Calculated band gap, mean nearest-neighbour distance and formation energy of crystals that contain gallium

This report covers 10 crystals that contain gallium. Their band gap, mean nearest-neighbour distance and formation energy were obtained from r2SCAN calculations carried out in VASP 6.6.1 and are given in the following table.

```json
[
  {"crystal": "Ga2CuAgSe4 (I-4)", "band gap (eV)": 0.563, "mean nearest-neighbour distance (Å)": 2.45, "formation energy (eV/atom)": -0.55},
  {"crystal": "GaAuHg2Se3S (Cm)", "band gap (eV)": 0.000, "mean nearest-neighbour distance (Å)": 2.44, "formation energy (eV/atom)": -0.32},
  {"crystal": "Al2GaAsP2 (I-4m2)", "band gap (eV)": 1.851, "mean nearest-neighbour distance (Å)": 2.39, "formation energy (eV/atom)": -0.62},
  {"crystal": "AlGa2AsP2 (P3m1)", "band gap (eV)": 1.616, "mean nearest-neighbour distance (Å)": 2.38, "formation energy (eV/atom)": -0.57},
  {"crystal": "Ga3InCd2S8 (C2)", "band gap (eV)": 1.528, "mean nearest-neighbour distance (Å)": 2.32, "formation energy (eV/atom)": -0.80},
  {"crystal": "Sc6GaInN8 (C2)", "band gap (eV)": 1.261, "mean nearest-neighbour distance (Å)": 2.22, "formation energy (eV/atom)": -1.64},
  {"crystal": "Sc4GaN5 (I4/m)", "band gap (eV)": 0.958, "mean nearest-neighbour distance (Å)": 2.21, "formation energy (eV/atom)": -1.77},
  {"crystal": "ScAl2Ga2InN6 (Cm)", "band gap (eV)": 2.447, "mean nearest-neighbour distance (Å)": 1.94, "formation energy (eV/atom)": -1.05},
  {"crystal": "AlGaInN3 (Cm)", "band gap (eV)": 1.681, "mean nearest-neighbour distance (Å)": 1.94, "formation energy (eV/atom)": -0.79},
  {"crystal": "SrTiGa2O6 (R32)", "band gap (eV)": 2.195, "mean nearest-neighbour distance (Å)": 1.93, "formation energy (eV/atom)": -2.46}
]
```

A larger mean nearest-neighbour distance is, for the most part, accompanied by a higher formation energy. The comparison of Sc6GaInN8 with AlGaInN3 runs against this tendency. Although the mean nearest-neighbour distance of Sc6GaInN8 is larger, at 2.22 Å compared with 1.94 Å, its formation energy of -1.64 eV/atom is lower than the -0.79 eV/atom of AlGaInN3. Taking separately the 3 crystals that contain scandium, one obtains a mean formation energy of -1.49 eV/atom. The other crystals give a mean of -0.87 eV/atom.